## Table: shear modulus and elastic constant C11 of crystals of three elements

The table below lists the shear modulus and elastic constant C11 of 14 crystals of three elements, calculated with SevenNet-l3i5+D3(BJ) in SevenNet.

| crystal | shear modulus (GPa) | C11 (GPa) |
|---|---|---|
| InAlSb2 (I-42d) | 15 | 61.48 |
| In2SeS (P-6m2) | 13 | 68.39 |
| Zn2PBr (P3m1) | 13 | 84.41 |
| AlIn3As4 (P3m1) | 23 | 89.88 |
| Al2SeS (R3m) | 11 | 97.81 |
| Ba2Hf7Se16 (R-3) | 25 | 98.84 |
| GaIn4P5 (I-4) | 35 | 102.93 |
| GaAlAs2 (P3m1) | 28 | 105.87 |
| La5ScO9 (R3) | 29 | 167.60 |
| Ga2CS (R3m) | 47 | 210.97 |
| ZnSnO3 (R3m) | 35 | 217.94 |
| Zr3Hf2O10 (R-3m) | 97 | 364.29 |
| Sc4InN5 (R-3m) | 122 | 375.11 |
| Si4SnC5 (R3m) | 113 | 388.56 |

Crystals with a higher shear modulus tend to have a higher elastic constant C11 as well, although the trend is not perfect. Compare InAlSb2 with Al2SeS: InAlSb2 has the higher shear modulus (15 GPa against 11 GPa) but the lower elastic constant C11 (61.48 GPa against 97.81 GPa).

The mean shear modulus is 16 GPa among the 3 crystals that contain selenium and 51 GPa among the remainder. The highest shear modulus here is that of Sc4InN5, 122 GPa, and the lowest is found for Al2SeS, 11 GPa.